Volume per atom and elastic constant C12 of crystals that contain gallium

Calculations with PET-OMAD-S in UPET gave volume per atom and elastic constant C12 for 9 crystals that contain gallium. The results are listed below.

```
crystal             volume per atom (Å³)  C12 (GPa)
GaInCdTe4 (I-4)                    32.59      18.74
Al3Ga3Sb5P (P3m1)                  27.37      33.69
Al2GaAs3 (P3m1)                    22.85      41.92
Ga3In2As2P3 (R3m)                  23.26      42.88
AlGaBi2 (P-4m2)                    31.90      20.34
Ga3Sb2As (I-4m2)                   26.50      20.72
AlGa2InAs4 (P-4m2)                 24.10      26.40
Ga2InP3 (P3m1)                     21.86      46.40
AlGa2InP4 (I-42m)                  21.42      58.78
```

GaInCdTe4 has the largest volume per atom in the table, 32.59 Å³. The smallest volume per atom belongs to AlGa2InP4, with 21.42 Å³. Crystals with a larger volume per atom mostly have a lower elastic constant C12. Al3Ga3Sb5P and Ga3Sb2As break the trend. The volume per atom is larger for Al3Ga3Sb5P (27.37 Å³) than for Ga3Sb2As (26.50 Å³). The elastic constant C12 is higher for Al3Ga3Sb5P (33.69 GPa) than for Ga3Sb2As (20.72 GPa).

Whether all these crystals can be made is not shown by this kind of calculation. Some are known only on paper.